**Minimum direct gaps of crystals that contain zinc**

This table holds minimum direct gaps for 18 crystals that contain zinc. The values come from PBEsol+U calculations in VASP. Structure relaxation was done separately, with r2SCAN. Unlike the other columns, the mean atomic mass follows directly from the formula.

| crystal | structure | mean atomic mass (u) | minimum direct gap (eV) |
|---|---|---|---|
| CdZnS2 | Pmn2_1 | 60.5 | 1.5 |
| ZnO | R3m | 40.7 | 1.3 |
| Mg2ZnO3 | P-3m1 | 27.0 | 3.4 |
| ZnS | R3m | 48.7 | 2.5 |
| ZnCdSe2 | Pmn2_1 | 83.9 | 0.8 |
| ZnCdSe2 | Pmc2_1 | 83.9 | 0.9 |
| Li2ZnSnS4 | Pc | 40.8 | 2.3 |
| ZnIn4P4S | R3m | 68.1 | 0.5 |
| ZnSnO2 | Pm | 54.0 | 0.9 |
| Zn6Te3Se2S | P3m1 | 80.4 | 0.7 |
| MgSc4ZnSe8 | F-43m | 64.4 | 0.5 |
| ZnGa2O4 | spinel | 38.4 | 2.9 |
| ZnAl2O4 | spinel | 26.2 | 4.3 |
| ZnGeO3 | R3c | 37.2 | 2.1 |
| ZnCdTe2 | Pmn2_1 | 108.2 | 0.9 |
| SrZn2O3 | Immm | 44.4 | 2.2 |
| Zn4TeSe2S | Cm | 72.4 | 1.1 |
| ZnCdO2 | Pmn2_1 | 52.4 | 0.4 |

Minimum direct gap and mean atomic mass mostly move in opposite directions here. ZnCdSe2 (Pmc2_1) runs against this: its minimum direct gap is larger than that of ZnCdO2 (0.9 eV against 0.4 eV), but its mean atomic mass is higher (83.9 u against 52.4 u). The largest minimum direct gap belongs to ZnAl2O4, the smallest to ZnCdO2.